I calculated the net spin moment per atom, degree of spin polarisation near the Fermi level and density of 6 crystals of three elements with revPBE, using VASP, and the values are collected in the table below.

```
crystal,net moment per atom (μB),degree of spin polarisation (%),density (g/cm³)
CoMoSi (half-Heusler),0.263,57.0,7.052
VFeC (P3m1),0.450,21.1,6.344
NiMoSi (half-Heusler),0.542,26.6,6.819
PdMoSi (half-Heusler),0.643,60.0,7.284
TiCo2Mo (Heusler),0.909,43.1,7.939
GaFe2Au (P4/mmm),1.279,52.0,10.893
```

Of all the crystals here, GaFe2Au has the highest density, 10.893 g/cm³, and VFeC the lowest density, 6.344 g/cm³. As far as I can see, density and net spin moment per atom tend to rise together here. One case that goes against this is CoMoSi and VFeC: CoMoSi has the higher density of the two (7.052 g/cm³ against 6.344 g/cm³), yet its net spin moment per atom of 0.263 μB is smaller than the 0.450 μB of VFeC.